The table covers 7 crystals of three elements. Their volume per atom, bulk modulus and transverse speed of sound were not measured but calculated, using rev-vdW-DF2 as implemented in Quantum ESPRESSO 7.5.

\begin{tabular}{lrrrr}
\hline
crystal & structure & volume per atom (Å³) & bulk modulus (GPa) & transverse speed of sound (km/s) \\
\hline
AlBN2 & Cm & 9.10 & 215 & 5.64 \\
AlBN2 & Pm & 9.57 & 137 & 5.22 \\
KZnF3 & cubic perovskite & 13.57 & 78 & 3.03 \\
KCdF3 & cubic perovskite & 17.28 & 60 & 2.33 \\
Ge2TeS & R3m & 23.76 & 39 & 2.16 \\
HgGeSe & P3m1 & 25.82 & 20 & 0.94 \\
Sb2TeSe2 & C2/m & 29.14 & 34 & 1.89 \\
\hline
\end{tabular}

The order by bulk modulus matched the order by transverse speed of sound for every crystal in the table. AlBN2 (Cm) came out with the highest bulk modulus (215 GPa), while HgGeSe had the lowest (20 GPa).